### Calculated Poisson's ratio, volume per atom and Debye temperature of crystals that contain vanadium

The table below gives the Poisson's ratio, volume per atom and Debye temperature of 9 crystals that contain vanadium, as calculated with r2SCAN in VASP.

```
crystal  structure  Poisson's ratio  volume per atom (Å³)  elastic Debye temperature (K)
VCo2Si2     I4/mmm           0.3152                 12.12                         543.51
VGa         P4/mmm           0.3027                 13.74                         442.73
V2CrFe     Heusler           0.2964                 11.76                         585.94
V2FeW      Heusler           0.2933                 13.04                         468.99
VN       rock salt           0.2775                  8.65                         857.91
MgV2O6        C2/m           0.2462                 12.96                         409.35
VN       NiAs type           0.2353                  8.49                         953.64
HfV3C4       Pm-3m           0.2132                  9.89                         775.98
VN         WC type           0.1909                  8.55                        1064.41
```

- As a rule, the volume per atom and the Debye temperature move in opposite directions in this table, although individual crystals may depart from this.
- Compare VGa and MgV2O6: the volume per atom is larger for VGa (13.74 Å³ against 12.96 Å³), whereas the Debye temperature of VGa is higher (442.73 K against 409.35 K). This does not follow the tendency.
- Of the crystals in the table, VN (WC type) has the highest Debye temperature, at 1064.41 K, and MgV2O6 the lowest, at 409.35 K.
- Of the crystals listed, 3 contain nitrogen. Their mean Debye temperature is 958.65 K, compared with 537.75 K for the others.